This table collects the calculated maximum gap near the Fermi level and change in volume per atom of 9 point defects in crystals that contain germanium. GPAW 26.7.0 serves for all calculations, which use PBEsol.

| crystal | crystal structure | defect | max. gap near the Fermi level (eV) | change in volume (%) |
|---|---|---|---|---|
| Si2Ge3 | Cm | 12.5% B | 0.220 | -4.42 |
| Ge6Te5S | P1 | Ga-doped, cell of 24 atoms | 0.210 | -1.35 |
| GeTe | R3m | Se-doped, cell of 32 atoms | 0.362 | -0.80 |
| SiGe | wurtzite | 5.56% Ga | 0.254 | 0.34 |
| ZrPtGe | half-Heusler | Ag-doped, cell of 24 atoms | 1.041 | 0.55 |
| SiGe3 | R3m | P-doped, cell of 28 atoms | 0.265 | 0.66 |
| Si2Ge3Sn | Cm | 25% Al | 0.272 | 1.50 |
| GeSn3O8 | Immm | H-doped, cell of 24 atoms | 1.392 | 2.34 |
| SiGe3O8 | C2 | 6.25% Cl | 1.965 | 11.73 |

Of all entries, SiGe3O8 with 6.25% Cl shows the largest change in volume per atom, at 11.73 %, while Si2Ge3 with 12.5% B shows the smallest change in volume per atom, at -4.42 %. A larger change in volume per atom mostly goes with a larger maximum gap near the Fermi level in this set. One exception is P-doped SiGe3: its change in volume per atom is larger than that of Se-doped GeTe (0.66 % against -0.80 %), yet its maximum gap near the Fermi level is smaller (0.265 eV against 0.362 eV).